Table of entropy at 298 K and lattice parameter a for crystals with the fluorite structure

The table lists the entropy at 298 K and lattice parameter a of 15 crystals with the fluorite structure, as calculated with PET-OMAD-S in UPET 0.3.1.

```
crystal  entropy at 298 K (J/(K·mol of atoms))  a (Å)
VH2                                        9.8   4.16
ScH2                                       9.3   4.72
LuH2                                      13.4   4.97
CaH2                                      12.0   5.35
CdF2                                      28.5   5.39
NiSi2                                     21.6   5.39
NiCu2                                     36.1   5.40
CaF2                                      23.2   5.42
SrF2                                      27.6   5.76
PbF2                                      38.2   5.90
BaF2                                      33.0   6.16
BaH2                                      19.6   6.24
IrSn2                                     39.9   6.34
SrCl2                                     38.4   6.91
SiPb2                                     52.6   6.98
```

Among the crystals listed, the entropy at 298 K is highest for SiPb2 at 52.6 J/(K·mol of atoms) and lowest for ScH2 at 9.3 J/(K·mol of atoms). Where the entropy at 298 K is higher, the lattice parameter a is usually larger too. This does not hold for NiCu2 and BaH2. The entropy at 298 K of NiCu2 is higher, 36.1 J/(K·mol of atoms) against 19.6 J/(K·mol of atoms), while its lattice parameter a is smaller, 5.40 Å against 6.24 Å.